Calculated minimum direct gap and effective electron mass for crystals with the rock-salt structure

For 6 crystals with the rock-salt structure, the minimum direct gap and effective electron mass were calculated with LDA in Elk and collected in the table below. Before these calculations, all structures had been relaxed using PBEsol. The mean atomic mass was not a calculated result. It followed directly from the chemical formula.

```json
[
  {"crystal": "AgCl", "minimum direct gap (eV)": 2.958, "mean atomic mass (u)": 71.66, "electron mass (mₑ)": 0.25},
  {"crystal": "NaH", "minimum direct gap (eV)": 4.376, "mean atomic mass (u)": 12.00, "electron mass (mₑ)": 0.45},
  {"crystal": "LiF", "minimum direct gap (eV)": 8.954, "mean atomic mass (u)": 12.97, "electron mass (mₑ)": 0.91},
  {"crystal": "NaI", "minimum direct gap (eV)": 3.432, "mean atomic mass (u)": 74.95, "electron mass (mₑ)": 0.25},
  {"crystal": "LiCl", "minimum direct gap (eV)": 6.216, "mean atomic mass (u)": 21.20, "electron mass (mₑ)": 0.46},
  {"crystal": "CaS", "minimum direct gap (eV)": 2.922, "mean atomic mass (u)": 36.07, "electron mass (mₑ)": 0.40}
]
```

Crystals with a larger minimum direct gap tended to have a larger effective electron mass as well. An exception was NaI: its minimum direct gap of 3.432 eV was larger than the 2.922 eV of CaS, yet its effective electron mass, 0.25 mₑ, was smaller than that of CaS, 0.40 mₑ.